Change in volume per atom and distance to the site's neighbours of point defects in crystals that contain nitrogen

The table holds calculated change in volume per atom and distance to the site's neighbours. It covers 11 point defects in crystals that contain nitrogen. The calculations used LDA in VASP 6.6.1.

\begin{tabular}{lrrrr}
\hline
crystal & crystal structure & defect & change in volume (\%) & mean distance to neighbours (Å) \\
\hline
Al2InN3 & Cm & 25\% Si & -3.10 & 1.791 \\
YScAlN3 & P3m1 & Zn-doped, cell of 24 atoms & -2.72 & 2.316 \\
Si3Ge3N8 & C2 & B-doped, cell of 28 atoms & -2.49 & 1.602 \\
Nb2Cr2CN & P4mm & Co-doped, cell of 24 atoms & -0.20 & 1.880 \\
Sc2InN3 & P3m1 & 8.33\% O & 0.04 & 2.109 \\
TaNbN2 & Pmm2 & C-doped, cell of 32 atoms & 0.26 & 2.208 \\
HfWN & P31m & 16.7\% C & 0.52 & 2.156 \\
Zr2HfN3 & P-3m1 & 8.33\% F & 0.97 & 2.391 \\
Sc5GaN6 & P-3m1 & 16.7\% C & 1.96 & 2.230 \\
Ti2Nb3N5 & P-6m2 & 25\% Hf & 1.97 & 2.233 \\
Al3GaIn2N6 & P3m1 & 16.7\% Se & 22.24 & 2.778 \\
\hline
\end{tabular}

Al3GaIn2N6 with 16.7% Se has the largest distance to the site's neighbours in the table, 2.778 Å. B-doped Si3Ge3N8 has the smallest distance to the site's neighbours, 1.602 Å. The distance to the site's neighbours and the change in volume per atom tend to rise together. A larger distance to the site's neighbours usually comes with a larger change in volume per atom. An exception: Zn-doped YScAlN3 has a larger distance to the site's neighbours than HfWN with 16.7% C (2.316 Å against 2.156 Å). Its change in volume per atom is smaller all the same (−2.72 % against 0.52 %). The tendency also fails for Zr2HfN3 with 8.33% F compared with Ti2Nb3N5 with 25% Hf. Zr2HfN3 with 8.33% F has the larger distance to the site's neighbours (2.391 Å against 2.233 Å). Its change in volume per atom is nevertheless smaller (0.97 % against 1.97 %).